The table below gives the calculated mean nearest-neighbour distance, formation energy and density of 11 crystals of space group Pmmm, obtained with r2SCAN in VASP 6.6.1. The mean atomic mass is not a calculated result but follows from the formula.

| crystal | mean nearest-neighbour distance (Å) | mean atomic mass (u) | formation energy (eV/atom) | density (g/cm³) |
|---|---|---|---|---|
| Nb3Ru4Mo | 2.7023 | 97 | -0.1153 | 10.371 |
| ZrTa7Si8 | 2.5952 | 99 | -0.2521 | 10.294 |
| W2SiGeTe8 | 2.6933 | 124 | 0.3015 | 7.190 |
| Al6Cu5Ir | 2.5534 | 56 | -0.3608 | 7.158 |
| Al6Cu5Pt | 2.5742 | 56 | -0.3433 | 7.068 |
| Cd3SnTe2Se2 | 2.9623 | 109 | -0.4550 | 6.790 |
| Al6Cu5Ag | 2.5995 | 49 | -0.1295 | 5.955 |
| TaNbAl12Mo2 | 2.6844 | 49 | -0.3703 | 5.368 |
| ZrHfTi6O16 | 1.9654 | 34 | -3.4548 | 5.116 |
| YAl3N4 | 2.0710 | 28 | -1.3293 | 4.663 |
| NaLi3H4 | 2.0488 | 6 | -0.4016 | 1.049 |

The density ranges from 1.049 g/cm³ for NaLi3H4 to 10.371 g/cm³ for Nb3Ru4Mo. Crystals with a higher density tend to have a higher mean atomic mass as well.

Not every pair fits. Nb3Ru4Mo has a density of 10.371 g/cm³ and W2SiGeTe8 one of 7.190 g/cm³, yet the mean atomic mass of Nb3Ru4Mo (97 u) is lower than that of W2SiGeTe8 (124 u). W2SiGeTe8 has heavier atoms than Nb3Ru4Mo, but at 28.7 Å³ per atom against 15.6 Å³ they are spread out enough to make it the less dense crystal. W2SiGeTe8 and Al6Cu5Ir are close in density, 7.190 g/cm³ against 7.158 g/cm³, but not in mean atomic mass, 124 u against 56 u.